Calculations with RPBE in VASP 6.6.1 were carried out for 6 crystals that contain tin, and the resulting minimum optical phonon frequency and maximum zone-centre phonon frequency without LO shift are collected in the table. Unlike the other columns, the mean atomic mass is taken from the formula rather than from the calculations.

```
crystal          mean atomic mass (u)  min. optical phonon at Γ (cm⁻¹)  max. phonon at Γ, no LO shift (cm⁻¹)
Sn2TeS (P4/mmm)                    99                             -126                                 90.95
SnC2O6 (C222)                      27                             -256                               1101.60
SiGeSn2 (P3m1)                     85                               43                                319.50
SnO2 (rutile)                      50                              114                                701.00
RuSn2 (rutile)                    113                               43                                236.06
Ge2SnO6 (C222)                     40                             -113                                948.13
```

In terms of maximum zone-centre phonon frequency without LO shift, SnC2O6 comes out on top with 1101.60 cm⁻¹, and Sn2TeS at the bottom with 90.95 cm⁻¹. Where a crystal has a higher maximum zone-centre phonon frequency without LO shift than another, its mean atomic mass is in most cases lower.

An exception is found for RuSn2 and Sn2TeS: RuSn2 has the higher maximum zone-centre phonon frequency without LO shift of the two (236.06 cm⁻¹ against 90.95 cm⁻¹), yet its mean atomic mass is higher (113 u against 99 u). A mean maximum zone-centre phonon frequency without LO shift of 916.91 cm⁻¹ is obtained for the 3 crystals that contain oxygen, compared with 215.50 cm⁻¹ for the others.

In the table above, imaginary phonon frequencies are listed as negative numbers. Where such a frequency appears, the structure is not stable in the form given.